Below are 11 crystals of space group R-3m that contain fluorine with their volume per atom and net spin moment per atom, each calculated with PBEsol using VASP 6.6.1.

```
crystal     volume per atom (Å³)  net moment per atom (μB)
GaCuF4                      10.8                      0.02
TiOF                         9.9                      0.33
SrMnF6                      12.3                      0.38
NdOF                        14.3                      1.00
TlCuF4                      12.9                      0.07
InCuF4                      12.2                      0.03
VOF                          9.5                      0.67
KRuF6                       15.1                      0.38
Fe2NF                       10.3                      0.72
Mn2NF                       10.1                      0.96
BaSrMn2F12                  12.9                      0.38
```

Knowing the net spin moment per atom of a crystal here says little about its volume per atom. In the series GaCuF4 0.02 μB, InCuF4 0.03 μB, TlCuF4 0.07 μB, one element moves down its group of the periodic table, and the net spin moment per atom rises at each step. At 1.00 μB, the net spin moment per atom of NdOF is the largest in the table. The smallest net spin moment per atom belongs to GaCuF4, with 0.02 μB. Averaged over the 3 crystals that contain copper, the net spin moment per atom is 0.04 μB. The remaining crystals average 0.60 μB.